Band gap and surface energy across a set of films that contain arsenic

The table below lists the calculated band gap and surface energy of 11 films that contain arsenic, obtained with LDA in GPAW.

| crystal | crystal structure | film | band gap (eV) | surface energy (J/m²) |
|---|---|---|---|---|
| Al3GaSbAs3(010) | Cm | 4.1 Å | 1.61 | 0.7 |
| Al3Sb2As(010) | Imm2 | 12.7 Å | 0.61 | 0.7 |
| GaAl3As4(010) | Cm | 8.0 Å | 1.57 | 0.8 |
| NbMoAs2(100) | Imm2 | 8.3 Å | 0.00 | 2.3 |
| CaBe2As2(11-20) | P-3m1 | 5.7 Å | 0.68 | 0.9 |
| NbAs(110) | I4_1md | 7.3 Å | 0.00 | 2.3 |
| TaNbAsP(100) | Imm2 | 8.3 Å | 0.00 | 2.9 |
| GaAs(110) | Pa-3 | 12.2 Å | 0.19 | 0.8 |
| TaAs(100) | I4_1md | 6.8 Å | 0.00 | 2.6 |
| InAs(11-20) | wurtzite | 6.4 Å | 0.93 | 0.6 |
| WAs(110) | I4_1md | 7.1 Å | 0.00 | 1.7 |

- The band gap and the surface energy tend to run counter to each other, with a larger band gap generally accompanied by a lower surface energy.
- Not every crystal follows this pattern. Compare GaAl3As4(010) and Al3Sb2As(010), whose band gap values are 1.57 eV and 0.61 eV, respectively. Although the band gap of GaAl3As4(010) is larger, its surface energy (0.8 J/m²) is higher than that of Al3Sb2As(010) (0.7 J/m²).
- Among these crystals, TaNbAsP(100) has the highest surface energy at 2.9 J/m², while InAs(11-20) has the lowest at 0.6 J/m².
- Taken as a group, the 3 crystals that contain niobium show a mean surface energy of 2.5 J/m². For the remaining crystals the mean is 1.1 J/m².